# Density of states near the Fermi level and work function of films that contain zirconium

This table gives density of states near the Fermi level and work function for 9 films that contain zirconium. Calculations done in CP2K at the PBE level. Structures were relaxed beforehand with a different method, PBEsol.

| crystal | crystal structure | film | DOS within 0.2 eV of the Fermi level (states/eV per atom) | work function (eV) |
|---|---|---|---|---|
| Zr2Ti3N5(001) | C2/m | 19.5 Å | 0.5 | 2.1 |
| LuZrHf2(11-20) | P-6m2 | 4.8 Å | 1.5 | 3.2 |
| ZrNb(001) | P2_1/m | 5.7 Å | 1.6 | 3.4 |
| Zr4CN3(010) | C2/m | 8.0 Å | 0.6 | 3.4 |
| ZrMoN2(11-20) | P-6m2 | 4.4 Å | 0.7 | 3.7 |
| ZrHfMo2C4(010) | C2/m | 7.9 Å | 0.5 | 3.7 |
| ZrAl2B6(10-11) | – | 12 Å, Zr at the surface | 0.2 | 3.9 |
| Zr2GaBi(010) | Amm2 | 3.9 Å | 1.3 | 4.0 |
| CaZrCo4Si4(010) | C2/m | 7.6 Å | 0.7 | 4.2 |

ZrNb(001) has the highest density of states near the Fermi level in the table, 1.6 states/eV per atom. ZrAl2B6(10-11) has the lowest, 0.2 states/eV per atom. In this table, density of states near the Fermi level does not track work function in any visible way.